**Table of densities for crystals of space group P4/mmm**

I have now computed densities for 15 crystals of space group P4/mmm with PBE, running VASP 6.6.1, and the results are collected in the following table. The mean atomic mass column is taken from the formulas and not from any of the runs.

```
crystal	mean atomic mass (u)	density (g/cm³)
Cs2NdSe	122	4.6
La2SiF2	69	3.4
Al3B2Sb	37	3.0
Al2H	18	2.1
TaAl5	53	2.5
CaC	26	2.9
CaAlO4	22	3.2
Hf2Sb	160	10.4
Ba3Ta	148	6.1
WB5	40	7.5
GeSn5	111	7.0
MnSb	88	7.6
PrMo2	111	8.3
Na2H	16	1.0
TiRh	75	8.4
```

The density ranges from 1.0 g/cm³ for Na2H to 10.4 g/cm³ for Hf2Sb. As far as I can see, the density tends to follow the mean atomic mass: where the mean atomic mass is higher, the density is usually higher too. I note an exception in Ba3Ta compared with TiRh: its mean atomic mass is higher (148 u versus 75 u), while its density is lower (6.1 g/cm³ versus 8.4 g/cm³). I find Ba3Ta to be the less dense crystal despite its heavier atoms. Each atom takes up more room (40.5 Å³ for Ba3Ta, 15.0 Å³ for TiRh), and because density is the mean atomic mass divided by the volume per atom, the extra room outweighs the extra mass. Another exception comes from Cs2NdSe and WB5. Although Cs2NdSe has the higher mean atomic mass of the two (122 u versus 40 u), its density (4.6 g/cm³) is lower than that of WB5 (7.5 g/cm³). The volume per atom explains why Cs2NdSe is less dense than WB5 even with heavier atoms. For Cs2NdSe it is 43.9 Å³, for WB5 only 8.8 Å³. Density is the mean atomic mass divided by this volume, so the larger volume of Cs2NdSe decides the comparison. Averaged over the 4 crystals that contain aluminium, the density is 2.7 g/cm³. For the rest it is 6.1 g/cm³. Volumes from PBE are usually slightly larger than measured ones, which makes the densities slightly too low.